The table lists the band gap and surface energy of 7 films that contain magnesium. All values were calculated with PBEsol in VASP.

```
crystal           crystal structure    film  band gap (eV)  surface energy (J/m²)
Mg2ZnSnO4(110)                 I4mm   6.5 Å          1.836                    0.5
MgInBr3(001)                   Pnma  15.1 Å          1.691                    0.1
Mg4Ni3(001)                    C2/m   5.3 Å          0.000                    1.3
Mg2Ag(001)                   I4/mmm   5.0 Å          0.000                    0.8
MgAgN(010)                     Pnma   3.6 Å          0.000                    0.9
MgZn2HgS4(11-20)               P3m1   9.8 Å          1.780                    0.4
MgTa2O6(100)               P4_2/mnm   7.1 Å          3.099                    1.2
```

In this set, the surface energy did not follow the band gap in any clear way.